Calculated maximum shift of a host atom, outward shift of the neighbours and gap between filled and empty levels for point defects in crystals that contain yttrium

Below are the calculated maximum shift of a host atom, outward shift of the neighbours and gap between filled and empty levels of 6 point defects in crystals that contain yttrium. The calculations used PBEsol as implemented in GPAW 26.7.0.

```
crystal   crystal structure                                                   defect  max. shift of a host atom (Å)  mean outward shift of neighbours (Å)  gap between filled and empty levels (eV)
YZn3P3             P6_3/mmc               Zn vacancy (4-fold site), cell of 41 atoms                          0.552                                 -0.01                                      0.00
YNiBi          half-Heusler                       Bi-on-Y antisite, cell of 24 atoms                          0.046                                 -0.01                                      0.21
Y2ZnS4               spinel                              S vacancy, cell of 27 atoms                          1.159                                 -1.06                                      0.64
LuYF6                  P2/m  F vacancy (next to 3 F, 2 Lu and 1 Y), cell of 31 atoms                          0.282                                 -0.05                                      0.80
YScTa2O8                 P2       O vacancy (next to 2 Ta and 1 Y), cell of 23 atoms                          0.114                                 -0.04                                      1.10
Y6AlGaC2              Fm-3m                              Y vacancy, cell of 29 atoms                          0.142                                  0.14                                      0.00
```

On the whole, outward shift of the neighbours and gap between filled and empty levels move in opposite directions here: where the outward shift of the neighbours is larger, the gap between filled and empty levels is mostly smaller. A departure from this pattern is seen for the O vacancy in YScTa2O8 and the S vacancy in Y2ZnS4. Their outward shifts of the neighbours are -0.04 Å and -1.06 Å, so the O vacancy in YScTa2O8 has the larger outward shift of the neighbours, but the gaps between filled and empty levels are 1.10 eV and 0.64 eV, so the gap between filled and empty levels of the O vacancy in YScTa2O8 is larger.